Table of band gaps for crystals that contain magnesium

The table lists the band gaps of 19 crystals that contain magnesium, calculated with LDA in GPAW 26.7.0. Structures: relaxed in advance with r2SCAN, not with the method used for these values. The mean atomic mass is given for reference. It comes from the formula, not from the calculations.

| crystal | structure | band gap (eV) | mean atomic mass (u) |
|---|---|---|---|
| MgSb2O6 | P-42_1m | 0.25 | 40.4 |
| MgTiN2 | R-3m | 0.27 | 25.0 |
| BaMg2As2 | P-3m1 | 0.97 | 67.2 |
| Mg2CdO3 | R3 | 1.52 | 34.8 |
| MgZrTiO5 | Amm2 | 2.97 | 30.4 |
| Ca2Mg4Bi3P | P3m1 | 0.45 | 83.5 |
| Sr2MgTeO6 | Fm-3m | 2.50 | 42.3 |
| MgCdTe2 | P-6m2 | 0.00 | 98.0 |
| MgCo6Sn6 | P6/mmm | 0.00 | 83.9 |
| MgTe | NiAs type | 0.78 | 76.0 |
| MgZnGeO4 | C2/m | 2.28 | 32.3 |
| MgHg7Se2S6 | P3m1 | 0.00 | 111.2 |
| La2Mg3Cd5 | Amm2 | 0.00 | 91.3 |
| MgCdTe2 | P-3m1 | 0.00 | 98.0 |
| MgHfO3 | P4mm | 2.01 | 50.2 |
| MgTe | rock salt | 0.34 | 76.0 |
| MgS | NiAs type | 3.21 | 28.2 |
| MgCN2 | R-3m | 0.57 | 16.1 |
| MgTiO3 | R-3 | 3.52 | 24.0 |

Averaged over the 7 crystals that contain oxygen, the band gap is 2.15 eV. Over the remaining crystals it is 0.55 eV. Sorting by band gap shows a tendency: a larger band gap is usually paired with a lower mean atomic mass. Compare MgHfO3 and MgTiN2. The band gap is 2.01 eV for MgHfO3 and 0.27 eV for MgTiN2, and the mean atomic mass is 50.2 u for MgHfO3 and 25.0 u for MgTiN2. The crystal with the larger band gap thus has the higher mean atomic mass, against the tendency.